## Maximum shift of a host atom and density of states near the Fermi level across point defects in crystals that contain gallium

Here are 9 point defects in crystals that contain gallium, each with its maximum shift of a host atom and density of states near the Fermi level. The numbers come from calculations with PBE, run in the unnamed plane-wave code.

| crystal | crystal structure | defect | max. shift of a host atom (Å) | DOS within 0.4 eV of the Fermi level (states/eV per atom) |
|---|---|---|---|---|
| Ga2SbAs | R3m | Sb vacancy, cell of 51 atoms | 0.63 | 0.11 |
| GaB6As | C2 | B vacancy (site 11 of 12), cell of 31 atoms | 1.07 | 0.12 |
| GaInSbP | R3m | P-on-Sb antisite, cell of 28 atoms | 0.22 | 0.14 |
| ScGa2InSe6 | P-3m1 | Se vacancy (next to 1 Ga and 3 In), cell of 39 atoms | 1.71 | 0.30 |
| ZrGa3 | I4/mmm | Zr vacancy, cell of 31 atoms | 0.17 | 0.31 |
| Al5Ga3Au4 | P-43m | Al vacancy (site 2 of 3), cell of 23 atoms | 0.06 | 0.35 |
| Ga8AuSb | C2 | Sb-on-Ga antisite (7-fold site), cell of 30 atoms | 0.41 | 0.40 |
| GaHg2PtPb2 | R-3m | Pt-on-Ga antisite, cell of 24 atoms | 0.13 | 0.42 |
| YGa5Co | P4/mmm | Co-on-Ga antisite (12-fold site), cell of 28 atoms | 0.16 | 0.42 |

As a rule, the density of states near the Fermi level is lower where the maximum shift of a host atom is larger. The Se vacancy in ScGa2InSe6 and the Sb vacancy in Ga2SbAs break the pattern. The maximum shift of a host atom of the Se vacancy in ScGa2InSe6, 1.71 Å, is larger than the 0.63 Å of the Sb vacancy in Ga2SbAs. Even so, its density of states near the Fermi level is higher: 0.30 states/eV per atom against 0.11 states/eV per atom. The maximum shift of a host atom spans a range from 0.06 Å for the Al vacancy in Al5Ga3Au4 to 1.71 Å for the Se vacancy in ScGa2InSe6.